Computed volume per atom and lattice parameter c of crystals of space group I-42d that contain selenium

This page collects 8 crystals of space group I-42d that contain selenium together with their volume per atom and lattice parameter c, which we calculated with PET-MAD-S 1.6 using UPET.

```
crystal	volume per atom (Å³)	c (Å)
InAgSe2	28.0	11.7928
ScAgSe2	27.7	11.9711
GaAgSe2	24.9	10.9701
AlAgSe2	24.6	10.9439
GaAuSe2	24.3	11.1161
GaCuSe2	21.9	11.0938
AgBSe2	19.1	9.1627
CuBSe2	16.9	9.6297
```

The lattice parameter c ranges from 9.1627 Å for AgBSe2 up to 11.9711 Å for ScAgSe2. Crystals with a larger lattice parameter c mostly have a larger volume per atom as well, although the trend is not strict.

The tendency does not hold for GaAuSe2 and GaAgSe2. Although the lattice parameter c of GaAuSe2 is larger (11.1161 Å against 10.9701 Å), its volume per atom is smaller than that of GaAgSe2 (24.3 Å³ against 24.9 Å³). Likewise, GaCuSe2 has a larger lattice parameter c than AlAgSe2, with 11.0938 Å against 10.9439 Å, and still its volume per atom of 21.9 Å³ is smaller than the 24.6 Å³ found for AlAgSe2. Moving down the group in the series GaCuSe2 11.0938 Å, GaAgSe2 10.9701 Å, GaAuSe2 11.1161 Å, the lattice parameter c does not change monotonically.